The table lists change in volume per atom and distance to the site's neighbours for 12 point defects in crystals that contain tungsten. All values were calculated at the PET-OMat-S level with UPET.

| crystal | crystal structure | defect | change in volume (%) | mean distance to neighbours (Å) |
|---|---|---|---|---|
| TiRh2W | P4/mmm | 25% Mo | -0.19 | 2.77 |
| TaW2Mo2N5 | P-6m2 | 20% C | 0.36 | 2.19 |
| WMoO6 | Cmm2 | 4.17% N | 0.61 | 1.92 |
| Re3W4 | I4mm | 5% Ta | 0.29 | 2.76 |
| WSiC2 | P3m1 | N-doped, −0.5% biaxial strain in the (0001) plane, cell of 32 atoms | 0.09 | 1.92 |
| ZrWS4 | Pc | 6.25% Sb | 2.60 | 3.04 |
| Ta3W4Mo | Pmm2 | 8.33% Nb | 0.01 | 2.89 |
| Ir3W | P6_3/mmc | Cr-doped, cell of 24 atoms | -0.93 | 2.73 |
| Ta3Cr3W2N4 | P4mm | 25% C | 0.69 | 2.19 |
| WSi2 | I4/mmm | Na-doped, cell of 48 atoms | 0.88 | 2.69 |
| CaWO4 | I4_1/a | 12.5% Ba | 3.50 | 2.68 |
| BaWO4 | I4_1/a | Rb-doped, cell of 24 atoms | 1.41 | 2.91 |

In this table, distance to the site's neighbours does not follow change in volume per atom in any clear way.